## Maximum gap near the Fermi level and maximum atomic spin moment for point defects in crystals that contain oxygen

The table lists maximum gap near the Fermi level and maximum atomic spin moment for 6 point defects in crystals that contain oxygen, calculated with PBE in CP2K. Before these calculations, each structure was relaxed with PBEsol.

| crystal | crystal structure | defect | max. gap near the Fermi level (eV) | max. spin moment of an atom (μB) |
|---|---|---|---|---|
| SrTiO3 | Amm2 | Ti vacancy, cell of 29 atoms | 2.262 | 0.51 |
| GaInO3 | R3c | 25% Zn | 1.550 | 0.18 |
| NaScO2 | R-3m | Zn-doped, +4.5% biaxial strain in the (0001) plane, cell of 28 atoms | 2.432 | 0.71 |
| SiO2 | C222_1 | Cu interstitial, cell of 37 atoms | 1.811 | 0.90 |
| W3MoO12 | P4 | O vacancy (site 5 of 6), cell of 31 atoms | 0.822 | 0.00 |
| VSeO4 | P2_1/c | 6.25% Cl | 0.736 | 1.53 |

Maximum gap near the Fermi level ranges from 0.736 eV for VSeO4 with 6.25% Cl to 2.432 eV for Zn-doped NaScO2. No clear link between maximum gap near the Fermi level and maximum atomic spin moment appears here.